Band gaps of crystals of two elements

For 12 crystals of two elements, we calculate the band gaps with PBEsol+D3(BJ), running the calculations in PySCF, and collect the results in the table below. The structures come from an earlier relaxation with r2SCAN. The formula alone fixes the mean atomic mass, so this column is not a computed result.

```
crystal             mean atomic mass (u)  band gap (eV)
NaCl (rock salt)                   29.22           4.97
GaS (Pnnm)                         50.89           1.69
K3P (Fm-3m)                        37.07           0.84
InSb (zinc blende)                118.29           0.00
ZnTe (P6_3mc)                      96.49           1.18
KBr (rock salt)                    59.50           4.17
NaBr (rock salt)                   51.45           4.03
NaI (rock salt)                    74.95           3.45
Ga2Te5 (I4/m)                     111.06           0.93
NaF (rock salt)                    20.99           6.47
K3Bi (Fm-3m)                       81.57           0.25
K3Sb (Fm-3m)                       59.76           0.74
```

Between InSb, at 0.00 eV, and NaF, at 6.47 eV, lie the band gaps of all the other crystals. Sort the crystals by band gap, and their mean atomic masses mostly run the other way.

The trend does not hold for NaI and K3P. The band gap of NaI (3.45 eV) exceeds that of K3P (0.84 eV), while the mean atomic mass of NaI (74.95 u) is higher than the 37.07 u of K3P. The 4 crystals that contain sodium have a mean band gap of 4.73 eV, while the others average 1.23 eV.